# Table of maximum atomic spin moment and density of states near the Fermi level, films with (110) faces

Below are maximum atomic spin moment and density of states near the Fermi level of 18 films with (110) faces. The values come from r2SCAN+rVV10 calculations run in VASP. These calculations start from structures relaxed with PBEsol.

```
crystal	crystal structure	film	max. spin moment of an atom (μB)	DOS within 0.2 eV of the Fermi level (states/eV per atom)
GdC2(110)	I4/mmm	13.0 Å	6.766	0.256
MnNi2Sb(110)	Heusler	6.3 Å	4.068	0.689
MnNi2Sn(110)	Heusler	8.4 Å	4.060	0.572
MnFeNi(110)	I4mm	6.9 Å	3.928	0.744
MnCo2Sb(110)	Heusler	4.2 Å	3.761	0.777
MnCdCoSi(110)	P4mm	7.8 Å	3.564	0.622
TiFeRu2(110)	–	9 Å, Fe at the surface	3.301	0.586
CrFeRh2(110)	Pmmm	4.2 Å	3.293	1.067
MnAlFe2(110)	Heusler	6.0 Å	3.165	0.748
FeNi(110)	P4/mmm	5.2 Å	3.162	0.877
FeCoB(110)	Fmmm	7.1 Å	2.953	0.598
FeW3(110)	Fm-3m	8.7 Å	2.611	0.850
Al3Co5Pt2(110)	–	10 Å, Pt at the surface	1.878	0.578
CoNiRu2(110)	Pmmm	8.4 Å	1.811	1.127
AlCoCuW(110)	P4mm	7.9 Å	1.594	0.576
ZrCo2Sn(110)	Heusler	8.8 Å	1.217	0.607
CoNiSi2(110)	Pmm2	6.5 Å	0.758	0.486
TiNi2W(110)	P4/mmm	5.6 Å	0.749	0.955
```

The table gives no clear connection between density of states near the Fermi level and maximum atomic spin moment. MnNi2Sn(110) (0.572 states/eV per atom) and AlCoCuW(110) (0.576 states/eV per atom) are close in density of states near the Fermi level, yet their maximum atomic spin moment is 4.060 μB and 1.594 μB.